# Computed change in volume per atom and distance to the site's neighbours for a set of point defects in crystals that contain carbon

The change in volume per atom and distance to the site's neighbours given here for 10 point defects in crystals that contain carbon were obtained by calculation, with rev-vdW-DF2 as the method and VASP 6.6.1 as the code.

| crystal | crystal structure | defect | change in volume (%) | mean distance to neighbours (Å) |
|---|---|---|---|---|
| GeSnPbC | R3m | 25% Ga | −0.469 | 2.641 |
| PtSiSnC | R3m | 25% As | −3.262 | 2.073 |
| C | R-3m | 6.25% N | −2.154 | 1.416 |
| Tl2HgC2 | P-3m1 | 25% Au | −0.779 | 2.192 |
| SiC | P6_3mc | 6.25% B | −2.016 | 1.766 |
| GeSn6C5 | P3m1 | 6.67% N | 0.462 | 2.237 |
| Si3Ge5Sn3C | P3m1 | 6.67% Al | 0.357 | 2.501 |
| B2TeC | R3m | 25% As | −3.058 | 2.034 |
| TiNb2C3 | P-3m1 | 16.7% N | −0.726 | 2.232 |
| NbV2C3 | P-3m1 | 25% W | 2.710 | 2.168 |

- Looking at the distance to the site's neighbours column, GeSnPbC with 25% Ga stands at the top with 2.641 Å, whereas C with 6.25% N, at 1.416 Å, has the smallest distance to the site's neighbours of the table.
- The two properties tend to move together: where the distance to the site's neighbours is larger, the change in volume per atom is usually larger too.
- A counterexample appears with GeSnPbC with 25% Ga and NbV2C3 with 25% W: with 2.641 Å against 2.168 Å, GeSnPbC with 25% Ga has the larger distance to the site's neighbours, and still its change in volume per atom is smaller, at −0.469 % compared with 2.710 %.
- With distance to the site's neighbours values of 2.192 Å and 2.168 Å, Tl2HgC2 with 25% Au and NbV2C3 with 25% W are close in this respect, but their change in volume per atom values of −0.779 % and 2.710 % set them clearly apart.
- Averaged over the 3 crystals that contain germanium, the distance to the site's neighbours is 2.460 Å. For the rest of the table the mean is 1.983 Å.